### Calculated elastic constant C11 and lattice parameter a of crystals of space group R3

For 9 crystals of space group R3, the table gives elastic constant C11 and lattice parameter a as calculated with rigid-ion Morse in LAMMPS 22 Jul 2025.

| crystal | C11 (GPa) | a (Å) |
|---|---|---|
| BaFe2SnO6 | 279.11 | 5.43 |
| SrSc2TiO6 | 270.25 | 5.43 |
| Mg2Zn2GeSn3O12 | 305.77 | 5.19 |
| TiNi2SnO6 | 317.50 | 5.17 |
| Ti2MnZnO6 | 310.72 | 5.12 |
| MgZnGeSnO6 | 329.66 | 5.12 |
| MgTi2NiO6 | 330.69 | 5.09 |
| MgZn3Si2Sn2O12 | 324.56 | 5.06 |
| Cr3FeO6 | 390.87 | 4.99 |

As a rule, where the elastic constant C11 is higher, the lattice parameter a is smaller. Exceptions exist. For TiNi2SnO6, the elastic constant C11 is 317.50 GPa and the lattice parameter a 5.17 Å, for Ti2MnZnO6 they are 310.72 GPa and 5.12 Å, so the elastic constant C11 of TiNi2SnO6 is higher while its lattice parameter a is larger. Not all of these crystals need be makeable, and calculations of this kind cannot tell. Some exist only on paper.